## Density and mean nearest-neighbour distance for a set of crystals of two elements

I calculated the density and mean nearest-neighbour distance of 8 crystals of two elements with PBE+SOC in VASP, and the results are in the table below. The mean atomic mass is given by the formula alone, so it is not a calculated result.

| crystal | structure | density (g/cm³) | mean nearest-neighbour distance (Å) | mean atomic mass (u) |
|---|---|---|---|---|
| TaW2 | I4/mmm | 18.270 | 2.762 | 182.9 |
| NbW2 | I4/mmm | 15.309 | 2.764 | 153.5 |
| YBi | rock salt | 7.818 | 3.163 | 148.9 |
| NbRu | Cmmm | 10.004 | 2.672 | 97.0 |
| NbRu | P4/mmm | 10.013 | 2.762 | 97.0 |
| In2O | Pn-3m | 6.009 | 2.226 | 81.9 |
| MoC | WC type | 8.604 | 2.199 | 54.0 |
| FeSi | P2_13 | 6.332 | 2.278 | 42.0 |

The smallest mean nearest-neighbour distance belongs to MoC, at 2.199 Å. The largest belongs to YBi, at 3.163 Å. Looking down the columns, the crystals with the larger mean nearest-neighbour distance usually also have the higher mean atomic mass.

Compare YBi and TaW2: the mean nearest-neighbour distance is larger for YBi (3.163 Å, against 2.762 Å), but the mean atomic mass is lower (148.9 u, against 182.9 u). NbW2 and NbRu (P4/mmm) are a useful pair here: almost the same mean nearest-neighbour distance (2.764 Å versus 2.762 Å), but a clearly different mean atomic mass (153.5 u versus 97.0 u).